# Table of densities for crystals of space group Pnma that contain sulfur

This entry holds the densities of 11 crystals of space group Pnma that contain sulfur, as calculated with PBE in VASP. The mean atomic masses were worked out from the formulas alone.

| crystal | mean atomic mass (u) | density (g/cm³) |
|---|---|---|
| SnS | 75.4 | 4.868 |
| CdSbS2Cl | 66.7 | 4.513 |
| CaZrS3 | 45.5 | 3.369 |
| MnAsS | 54.0 | 4.279 |
| AuAsS | 101.3 | 7.095 |
| CuAsS | 56.8 | 4.729 |
| NbTlS3 | 78.7 | 5.406 |
| TaTlS3 | 96.3 | 6.527 |
| La2S2O | 71.6 | 5.081 |
| HfSO5 | 41.5 | 4.294 |
| TlSbS3 | 84.5 | 5.427 |

AuAsS has the highest density here, at 7.095 g/cm³, and CaZrS3 the lowest, at 3.369 g/cm³. Broadly, a higher density comes with a higher mean atomic mass in this table, although the pattern is not strict. The tendency does not hold for CuAsS and CdSbS2Cl. Although CuAsS has the higher density, 4.729 g/cm³ compared with 4.513 g/cm³, its mean atomic mass of 56.8 u is lower than the 66.7 u of CdSbS2Cl. One might expect CdSbS2Cl to be denser than CuAsS, given its heavier atoms. It is less dense because its atoms take up more room: 24.56 Å³ per atom versus 19.96 Å³. With density being mean atomic mass over volume per atom, that is the full explanation. For the 3 entries that contain thallium, the mean density is 5.787 g/cm³. The remaining entries give 4.779 g/cm³.